# Crystals of space group C2/m that contain sulfur: band gaps

Take 18 crystals of space group C2/m that contain sulfur. Their band gaps were worked out with HSE06@PBE in GPAW 26.7.0, and that is what the table shows. All crystal structures had been relaxed with PBE before these calculations were run. Unlike the other columns, the mean atomic mass follows from the formula alone.

| crystal | mean atomic mass (u) | band gap (eV) |
|---|---|---|
| Zr2PtSnS8 | 62.7 | 1.32 |
| Mg3Zn2Be3S8 | 30.4 | 2.08 |
| Pb5SeS4 | 124.3 | 0.87 |
| ZnPb5Se2S4 | 115.6 | 1.48 |
| AlGaS3 | 38.6 | 2.32 |
| GePb5Se2S4 | 116.2 | 0.74 |
| LiPS3 | 26.8 | 2.84 |
| Li2CS3 | 20.3 | 1.67 |
| Cs2LaLuS4 | 88.5 | 3.18 |
| Al2S3 | 30.0 | 2.66 |
| AgPS3 | 47.0 | 2.45 |
| Sb2Te2S | 106.2 | 0.41 |
| Pb12TeSeS10 | 125.6 | 0.76 |
| TlAu3S2 | 143.2 | 1.45 |
| MgBe2Pb2S5 | 61.7 | 0.93 |
| Na2LiBi3S6 | 72.7 | 2.07 |
| Pb6Se5S | 139.2 | 0.80 |
| Li5TaS5 | 34.2 | 1.80 |

- If you sort by band gap, the mean atomic masses tend to drop as you go, so a larger band gap mostly goes with a lower mean atomic mass.
- Compare Cs2LaLuS4 with Li2CS3. The band gap is larger for Cs2LaLuS4 (3.18 eV against 1.67 eV), but the mean atomic mass of Cs2LaLuS4 is higher (88.5 u against 20.3 u).
- Cs2LaLuS4 comes out with the largest band gap in the table, 3.18 eV, while Sb2Te2S has the smallest, 0.41 eV.